Numerical results for films with (110) faces that contain bismuth: mean nearest-neighbour distance and surface energy

Calculations with PET-OMat-S in UPET 0.3.1 gave the mean nearest-neighbour distance and surface energy of 7 films with (110) faces that contain bismuth, which the table reports.

\begin{tabular}{lrrrr}
\hline
crystal & crystal structure & film & mean nearest-neighbour distance (Å) & surface energy (J/m²) \\
\hline
MgNiBi(110) & half-Heusler & 8.9 Å & 2.61 & 0.786 \\
In2Ni3Bi2(110) & C2/m & 8.0 Å & 2.62 & 0.773 \\
LiPd2Bi(110) & P4/mmm & 9.7 Å & 2.71 & 0.405 \\
LaNiBi(110) & half-Heusler & 11.7 Å & 2.73 & 0.805 \\
PdBi2(110) & C2/m & 8.2 Å & 2.79 & 0.583 \\
InBi(110) & zinc blende & 19.3 Å & 2.96 & 0.244 \\
Na3Bi(110) & Fm-3m & 8.1 Å & 3.21 & 0.328 \\
\hline
\end{tabular}

Across the table, the surface energy mostly decreases as the mean nearest-neighbour distance increases. LaNiBi(110) and In2Ni3Bi2(110) depart from this tendency. The mean nearest-neighbour distance of LaNiBi(110) is larger (2.73 Å against 2.62 Å), but its surface energy is higher (0.805 J/m² against 0.773 J/m²).